Table: band gap and density for crystals with the cubic perovskite structure

For 13 crystals with the cubic perovskite structure I calculated the band gap and density with PW91, using VASP 6.6.1, and the following table sets out the results.

| crystal | band gap (eV) | density (g/cm³) |
|---|---|---|
| SrTiO3 | 1.771 | 4.98 |
| BaRuO3 | 0.000 | 7.23 |
| RbBiO3 | 0.000 | 6.93 |
| BaSnO3 | 0.373 | 6.89 |
| CsBiO3 | 0.000 | 7.50 |
| KCdCl3 | 1.780 | 2.95 |
| CsCdCl3 | 1.704 | 3.88 |
| ScAlO3 | 1.428 | 4.12 |
| BaNbO3 | 0.000 | 6.62 |
| RbCdCl3 | 1.752 | 3.43 |
| CaRuO3 | 0.000 | 5.25 |
| CsSnI3 | 0.481 | 4.21 |
| BaZrO3 | 3.119 | 6.05 |

On the whole, crystals with a larger band gap have a lower density, though the rule is not strict. Compare BaZrO3 and CsCdCl3. The band gap is 3.119 eV for BaZrO3 and 1.704 eV for CsCdCl3, the density 6.05 g/cm³ and 3.88 g/cm³. Here the crystal with the larger band gap has the higher density, contrary to the trend. Likewise, BaSnO3 has a larger band gap than CaRuO3, at 0.373 eV compared with 0.000 eV, while its density, 6.89 g/cm³, is higher than that of CaRuO3, which is 5.25 g/cm³. With 1.771 eV and 1.780 eV, SrTiO3 and KCdCl3 are almost equal in band gap. Their density, however, is 4.98 g/cm³ and 2.95 g/cm³. Of the crystals in the table, CsBiO3 has the highest density (7.50 g/cm³) and KCdCl3 the lowest (2.95 g/cm³). Of the crystals in the table, 3 contain cadmium. Their mean density is 3.42 g/cm³, against 5.98 g/cm³ for the remaining ones.